## A data brief on crystals of space group C2/m that contain tin: formation energy and volume per atom

For 14 crystals of space group C2/m that contain tin, the formation energy and volume per atom were calculated with PBEsol, using VASP, and are listed in the table. The mean atomic mass comes from the formula of each crystal rather than from the calculations.

```
crystal        formation energy (eV/atom)  volume per atom (Å³)  mean atomic mass (u)
HfSi2Ge4SnO16                       −2.19                  9.71                 37.49
Hf2GeSnO8                           −2.48                 10.52                 56.36
Na2ZnSnO4                           −1.71                 11.48                 36.76
CdSnO3                              −1.42                 13.97                 55.82
Sr4TiSnO8                           −2.84                 14.11                 46.07
Al5Sn                                0.08                 18.12                 42.27
Cd3Ag2Sn                             0.01                 20.02                111.95
In3Ag2Sn                             0.04                 22.02                113.15
ZrHfSn2S8                           −0.94                 22.96                 63.63
CdSn2PbS4                           −0.49                 23.36                 85.66
Sn2Pb3S5                            −0.51                 24.91                101.93
Sn5Se3S2                            −0.45                 25.22                 89.46
Sn7Se5S2                            −0.44                 25.57                 92.14
Hg2Sn2Te3Se                         −0.21                 27.71                137.55
```

On the whole, the mean atomic mass and the volume per atom rise together: a higher mean atomic mass mostly goes with a larger volume per atom. Compare In3Ag2Sn with Sn5Se3S2: the mean atomic mass is 113.15 u for In3Ag2Sn and 89.46 u for Sn5Se3S2, so In3Ag2Sn has the higher mean atomic mass. Its volume per atom, however, is smaller, 22.02 Å³ against 25.22 Å³. Taking only the 5 crystals that contain oxygen, the volume per atom averages 11.96 Å³. The remaining crystals average 23.32 Å³. The volume per atom is largest for Hg2Sn2Te3Se and smallest for HfSi2Ge4SnO16, with values of 27.71 Å³ and 9.71 Å³.